# Calculated lattice parameter a and minimum direct gap of crystals of space group Imm2 that contain phosphorus

The following table gives lattice parameter a and minimum direct gap for 10 crystals of space group Imm2 that contain phosphorus. The values were obtained with r2SCAN, as implemented in GPAW. The mean atomic mass is derived from the composition and does not depend on the calculations.

| crystal | a (Å) | mean atomic mass (u) | minimum direct gap (eV) |
|---|---|---|---|
| B3As2P | 3.32 | 36 | 2.051 |
| AlGa2P2N | 3.63 | 40 | 0.752 |
| Al2InAsP2 | 4.01 | 51 | 1.567 |
| AlIn2P2N | 3.76 | 55 | 0.353 |
| Ga3AsP2 | 3.92 | 58 | 1.792 |
| AlIn2P3 | 4.07 | 58 | 1.788 |
| Al2InAs2P | 4.05 | 58 | 1.846 |
| GaIn2AsP2 | 4.12 | 73 | 0.969 |
| In5As3P2 | 4.26 | 86 | 0.410 |
| In5As4P | 4.29 | 90 | 0.262 |

- In general, the mean atomic mass is higher where the lattice parameter a is larger.
- The tendency fails for Al2InAsP2 and AlIn2P2N. Although Al2InAsP2 has the larger lattice parameter a, 4.01 Å against 3.76 Å, its mean atomic mass of 51 u is lower than the 55 u of AlIn2P2N.
- The mean lattice parameter a is 4.08 Å for the 7 crystals that contain indium and 3.62 Å for all others.